Calculated values of outward shift of the neighbours and maximum shift of a host atom across point defects in crystals that contain arsenic

For 18 point defects in crystals that contain arsenic, we calculated the outward shift of the neighbours and maximum shift of a host atom with PBE, using GPAW 26.7.0, and the results are collected in the table below.

| crystal | crystal structure | defect | mean outward shift of neighbours (Å) | max. shift of a host atom (Å) |
|---|---|---|---|---|
| Al3InAs4 | Amm2 | As vacancy (next to 4 Al), cell of 31 atoms | −0.123 | 0.155 |
| Li3As | P6/mmm | As vacancy, cell of 31 atoms | 0.043 | 0.065 |
| Ga4InAs5 | R3m | In-on-Ga antisite (site 2 of 4), cell of 30 atoms | 0.121 | 0.129 |
| GaIn2As3 | Imm2 | Ga-on-As antisite (next to 2 Ga and 2 In), −1% biaxial strain in the (001) plane, cell of 30 atoms | −0.010 | 0.072 |
| AlIn2As3 | P3m1 | In vacancy (site 2 of 2), cell of 23 atoms | −0.277 | 0.320 |
| FeSbAs | Pmn2_1 | Fe vacancy, cell of 23 atoms | −0.025 | 0.131 |
| GaAlAs2 | P3m1 | As vacancy (site 5 of 6), cell of 35 atoms | −0.234 | 0.320 |
| AlGa4As5 | I-4 | As vacancy (next to 1 Al and 3 Ga), cell of 29 atoms | −0.223 | 0.540 |
| ZrCuSiAs | P4/nmm | Si-on-Cu antisite, cell of 32 atoms | 0.020 | 0.139 |
| GaAs | zinc blende | As vacancy, cell of 53 atoms | −0.126 | 0.483 |
| Al5GaAs6 | Pmm2 | Ga-on-As antisite (site 4 of 4), cell of 24 atoms | 0.050 | 0.055 |
| Ga3InAs4 | P-43m | As-on-In antisite, cell of 32 atoms | −0.006 | 0.013 |
| Ga3AlAs4 | Pm-3m | Al-on-Ga antisite, cell of 32 atoms | −0.055 | 0.058 |
| AlInAs2 | R3m | In vacancy, cell of 27 atoms | −0.319 | 0.460 |
| AlGaInAs3 | P3m1 | Al-on-In antisite, cell of 24 atoms | −0.131 | 0.159 |
| GaInAs2 | R3m | Ga vacancy (site 2 of 2), cell of 31 atoms | −0.203 | 0.534 |
| Ga4SbAs3 | R3m | As vacancy (site 1 of 3), cell of 31 atoms | −0.371 | 1.331 |
| AlGa2As3 | Pm | Ga-on-Al antisite (site 2 of 2), cell of 24 atoms | 0.012 | 0.013 |

Crystals with a larger maximum shift of a host atom tend to have a smaller outward shift of the neighbours. Compare the In-on-Ga antisite in Ga4InAs5 with the As-on-In antisite in Ga3InAs4. The maximum shift of a host atom is larger for the In-on-Ga antisite in Ga4InAs5 (0.129 Å against 0.013 Å), but the outward shift of the neighbours of the In-on-Ga antisite in Ga4InAs5 is larger (0.121 Å against −0.006 Å). The largest outward shift of the neighbours in the table belongs to the In-on-Ga antisite in Ga4InAs5 (0.121 Å), and the smallest belongs to the As vacancy in Ga4SbAs3 (−0.371 Å).